We calculated the mean nearest-neighbour distance, density of states near the Fermi level and formation energy of 12 crystals of space group P6/mmm with r2SCAN+SOC, using the unnamed plane-wave code. The values are collected below. Unlike the other columns, the mean atomic mass needs no calculation and follows from the formula.

| crystal | mean nearest-neighbour distance (Å) | mean atomic mass (u) | DOS within 0.2 eV of the Fermi level (states/eV per atom) | formation energy (eV/atom) |
|---|---|---|---|---|
| Al3Mo4 | 2.5524 | 66.39 | 0.5 | -0.16 |
| Al2Mo | 2.5862 | 49.97 | 0.5 | -0.17 |
| LaCu2 | 2.7034 | 88.67 | 0.6 | -0.20 |
| Ta4Al3 | 2.6412 | 114.96 | 0.7 | -0.26 |
| MoB2 | 1.9641 | 39.19 | 0.5 | -0.27 |
| YIr5 | 2.6988 | 175.00 | 1.1 | -0.32 |
| Nb4Al3 | 2.6302 | 64.65 | 0.8 | -0.34 |
| BaSi2 | 2.7491 | 64.50 | 0.6 | -0.39 |
| Ti4Al3 | 2.5733 | 38.92 | 0.5 | -0.41 |
| LaPd2 | 2.8175 | 117.25 | 0.6 | -0.78 |
| LaGa2 | 2.7679 | 92.79 | 0.5 | -0.82 |
| ZrB2 | 2.0688 | 37.61 | 0.1 | -1.07 |

LaPd2 has the largest mean nearest-neighbour distance, at 2.8175 Å. MoB2 has the smallest, at 1.9641 Å. Crystals with a higher mean atomic mass mostly have a larger mean nearest-neighbour distance as well. Ta4Al3 goes against this tendency. Its mean atomic mass is higher than that of BaSi2 (114.96 u against 64.50 u), yet its mean nearest-neighbour distance is smaller (2.6412 Å against 2.7491 Å).